This exercise uses calculated data for 12 crystals of three elements. The table gives minimum direct gap, maximum zone-centre phonon frequency without LO shift, mean nearest-neighbour distance and minimum optical phonon frequency, obtained with LDA in CP2K.

| crystal | structure | minimum direct gap (eV) | max. phonon at Γ, no LO shift (cm⁻¹) | mean nearest-neighbour distance (Å) | min. optical phonon at Γ (cm⁻¹) |
|---|---|---|---|---|---|
| InPO3 | R3m | 1.35 | 1027 | 1.6692 | 65.1 |
| ZnSiO3 | R32 | 3.88 | 816 | 1.8220 | 94.5 |
| YAl2N3 | P3m1 | 2.60 | 788 | 1.9310 | 80.1 |
| YAlO3 | R-3c | 5.15 | 782 | 1.9354 | 26.2 |
| GeSnO2 | P4/nmm | 1.87 | 550 | 2.1261 | 43.9 |
| GaBAs2 | R3m | 0.47 | 651 | 2.1563 | 84.4 |
| Ga3InS4 | P3m1 | 1.19 | 356 | 2.3645 | 20.6 |
| ZnSiAs2 | I-42d | 1.09 | 398 | 2.3694 | 74.5 |
| AlCuSe2 | I-42d | 0.99 | 366 | 2.3809 | 67.7 |
| AlInP2 | R3m | 1.53 | 426 | 2.3898 | 77.0 |
| GeSnS2 | Pm | 0.63 | 274 | 2.4619 | 38.1 |
| Zn2TeSe | I-42d | 1.20 | 225 | 2.4756 | 62.5 |

Compare any two crystals in the table. In most cases, the one with the larger mean nearest-neighbour distance has the lower maximum zone-centre phonon frequency without LO shift. An example against the trend is AlInP2 compared with Ga3InS4. With 2.3898 Å against 2.3645 Å, AlInP2 has the larger mean nearest-neighbour distance. Its maximum zone-centre phonon frequency without LO shift, however, is higher: 426 cm⁻¹ against 356 cm⁻¹.